This table holds calculated band gaps for 10 crystals with the rock-salt structure. The calculations used HSE06 and were run in VASP. I took the structures from an earlier relaxation with PBEsol. The mean atomic mass is fixed by the formula of each crystal, so it is not an output of the calculations.

| crystal | band gap (eV) | mean atomic mass (u) |
|---|---|---|
| ZnSe | 0.000 | 72.2 |
| LaTe | 0.000 | 133.3 |
| NiS | 0.000 | 45.4 |
| YbTe | 1.951 | 150.3 |
| CaTe | 2.236 | 83.8 |
| CsCl | 6.313 | 84.2 |
| RbCl | 6.391 | 60.5 |
| NaCl | 6.559 | 29.2 |
| KCl | 6.657 | 37.3 |
| LiCl | 8.001 | 21.2 |

Along LiCl 8.001 eV, NaCl 6.559 eV, KCl 6.657 eV, RbCl 6.391 eV, CsCl 6.313 eV, where one element moves down its group, the band gap follows no steady trend. Where the mean atomic mass is higher, the band gap is mostly smaller. An exception to this is CsCl. Its mean atomic mass (84.2 u) is higher than that of NiS (45.4 u), yet its band gap (6.313 eV) is larger than the 0.000 eV of NiS. YbTe and ZnSe likewise do not follow the tendency. With 150.3 u against 72.2 u, YbTe has the higher mean atomic mass, while its band gap, 1.951 eV, is larger than the 0.000 eV of ZnSe. A pair with almost equal mean atomic mass is CaTe and CsCl, at 83.8 u and 84.2 u. Their band gap differs clearly, at 2.236 eV and 6.313 eV.